Mean nearest-neighbour distance and density of crystals that contain silver

Here are 12 crystals that contain silver with their mean nearest-neighbour distance and density. The values were calculated with PBEsol, using VASP. Unlike the other columns, the mean atomic mass is simply worked out from the formula and is not a computed result.

```json
[
  {"crystal": "Zn2AgSn (F-43m)", "mean atomic mass (u)": 89.3, "mean nearest-neighbour distance (Å)": 2.88, "density (g/cm³)": 8.1},
  {"crystal": "InAg9Sn2 (P-6m2)", "mean atomic mass (u)": 110.3, "mean nearest-neighbour distance (Å)": 2.87, "density (g/cm³)": 9.9},
  {"crystal": "Ag3BiTe4 (C2/m)", "mean atomic mass (u)": 130.4, "mean nearest-neighbour distance (Å)": 2.84, "density (g/cm³)": 8.2},
  {"crystal": "AgAu4PdSn6 (P3m1)", "mean atomic mass (u)": 142.9, "mean nearest-neighbour distance (Å)": 2.79, "density (g/cm³)": 10.8},
  {"crystal": "SrAl2Ag2 (I4/mmm)", "mean atomic mass (u)": 71.5, "mean nearest-neighbour distance (Å)": 2.78, "density (g/cm³)": 5.5},
  {"crystal": "Cs2AgAuBr6 (I4/mmm)", "mean atomic mass (u)": 105.0, "mean nearest-neighbour distance (Å)": 2.75, "density (g/cm³)": 5.3},
  {"crystal": "InCd2AgSe4 (I-42m)", "mean atomic mass (u)": 95.4, "mean nearest-neighbour distance (Å)": 2.61, "density (g/cm³)": 5.7},
  {"crystal": "InAg6AuS4 (R-3)", "mean atomic mass (u)": 90.6, "mean nearest-neighbour distance (Å)": 2.55, "density (g/cm³)": 7.7},
  {"crystal": "Ag6TeSe5 (P3m1)", "mean atomic mass (u)": 97.5, "mean nearest-neighbour distance (Å)": 2.54, "density (g/cm³)": 6.5},
  {"crystal": "MgAg2GeS4 (Ama2)", "mean atomic mass (u)": 55.1, "mean nearest-neighbour distance (Å)": 2.32, "density (g/cm³)": 4.2},
  {"crystal": "Zr2GaAgO6 (P4/mmm)", "mean atomic mass (u)": 45.6, "mean nearest-neighbour distance (Å)": 2.18, "density (g/cm³)": 5.7},
  {"crystal": "MnAgO2 (Cmcm)", "mean atomic mass (u)": 48.7, "mean nearest-neighbour distance (Å)": 1.97, "density (g/cm³)": 6.6}
]
```

- Zn2AgSn has the largest mean nearest-neighbour distance in the table, at 2.88 Å. The smallest mean nearest-neighbour distance belongs to MnAgO2, at 1.97 Å.
- There is a tendency for a higher mean atomic mass to go with a larger mean nearest-neighbour distance. It is a tendency, not a strict rule.
- Compare Cs2AgAuBr6 with Zn2AgSn: the mean atomic mass is 105.0 u for Cs2AgAuBr6 and 89.3 u for Zn2AgSn, so Cs2AgAuBr6 has the higher mean atomic mass. Even so, its mean nearest-neighbour distance of 2.75 Å is smaller than the 2.88 Å of Zn2AgSn.